Using GPAW 26.7.0 with PBE+D3(BJ), the energy above the bulk and layer spacing were calculated for 12 sheets that contain molybdenum. The table below shows what came out.

```
crystal,form,energy above the bulk (J/m²),layer spacing (Å)
ReMo3Te3S5,2 layers,0.632,6.4098
TiMo3Se2S6,2 layers,0.626,5.9411
W2Mo2Te7S,2 layers,0.599,13.2801
Mo5Te3Se7,2 layers,0.597,6.5725
ReWMo2S8,2 layers,0.590,6.0122
Mo4Te7S,2 layers,0.586,13.2296
W3MoTe7Se,2 layers,0.584,13.4178
W2MoS6,2 layers,0.562,6.0532
MoSnSe2S2,2 layers,0.502,5.8210
MoAsF,3 layers,0.479,6.0732
ZrMo2O8,2 layers,0.476,6.0074
MoTe4Br,2 layers,0.427,6.4549
```

Sorting the crystals by layer spacing does not bring any order into the energy above the bulk. In this table, the two properties are not clearly related. For Mo5Te3Se7 the layer spacing is 6.5725 Å, and for MoTe4Br it is 6.4549 Å, which is very close. The energy above the bulk of the two is not close at all: 0.597 J/m² compared with 0.427 J/m².